## Effective electron mass and mean nearest-neighbour distance across single layers

Here we give calculated effective electron mass and mean nearest-neighbour distance for 8 single layers. All values come from PBE runs in GPAW 26.7.0.

| crystal | electron mass (mₑ) | mean nearest-neighbour distance (Å) |
|---|---|---|
| PtSnS4 | 0.5 | 2.440 |
| Ge5Sn3Se5S3 | 0.3 | 2.559 |
| InGe2SbS5 | 0.2 | 2.661 |
| ZrSe2 | 0.4 | 2.701 |
| As2Te3 | 0.1 | 2.728 |
| GePb3TeSe2S | 0.1 | 2.749 |
| PbSe | 0.1 | 2.820 |
| Bi3Sb3Te6Se2S | 0.1 | 2.963 |

As the mean nearest-neighbour distance rises, the effective electron mass mostly drops, though not in every case. Compare ZrSe2 and Ge5Sn3Se5S3: ZrSe2 has the larger mean nearest-neighbour distance, 2.701 Å against 2.559 Å, yet its effective electron mass of 0.4 mₑ is larger than the 0.3 mₑ found for Ge5Sn3Se5S3.